Data on lattice parameter a, longitudinal speed of sound and elastic constant C12 for crystals of the Cu3Au type

This table gives the lattice parameter a, longitudinal speed of sound and elastic constant C12 of 11 crystals of the Cu3Au type. Every value was computed with MACE-MPA-0 using MACE.

```json
[
  {"crystal": "K3Sr", "a (Å)": 6.49, "longitudinal speed of sound (km/s)": 2.3, "C12 (GPa)": 3},
  {"crystal": "LaGe3", "a (Å)": 4.45, "longitudinal speed of sound (km/s)": 4.2, "C12 (GPa)": 56},
  {"crystal": "Al3Ni", "a (Å)": 3.81, "longitudinal speed of sound (km/s)": 6.2, "C12 (GPa)": 85},
  {"crystal": "MnCu3", "a (Å)": 3.70, "longitudinal speed of sound (km/s)": 4.8, "C12 (GPa)": 113},
  {"crystal": "CdPt3", "a (Å)": 4.04, "longitudinal speed of sound (km/s)": 3.8, "C12 (GPa)": 146},
  {"crystal": "Co3Mo", "a (Å)": 3.59, "longitudinal speed of sound (km/s)": 6.2, "C12 (GPa)": 149},
  {"crystal": "VRh3", "a (Å)": 3.82, "longitudinal speed of sound (km/s)": 6.5, "C12 (GPa)": 186},
  {"crystal": "AlPt3", "a (Å)": 3.92, "longitudinal speed of sound (km/s)": 4.6, "C12 (GPa)": 196},
  {"crystal": "ZrIr3", "a (Å)": 3.99, "longitudinal speed of sound (km/s)": 5.3, "C12 (GPa)": 198},
  {"crystal": "HfIr3", "a (Å)": 3.97, "longitudinal speed of sound (km/s)": 4.9, "C12 (GPa)": 201},
  {"crystal": "Rh3Mo", "a (Å)": 3.86, "longitudinal speed of sound (km/s)": 6.7, "C12 (GPa)": 205}
]
```

Crystals with a higher longitudinal speed of sound mostly have a smaller lattice parameter a, though there are exceptions. For Rh3Mo (longitudinal speed of sound 6.7 km/s, lattice parameter a 3.86 Å) and MnCu3 (longitudinal speed of sound 4.8 km/s, lattice parameter a 3.70 Å), the tendency fails: the higher longitudinal speed of sound belongs to Rh3Mo, yet its lattice parameter a is larger. At 6.7 km/s, the longitudinal speed of sound of Rh3Mo is the highest listed. K3Sr sits at the other end with 2.3 km/s.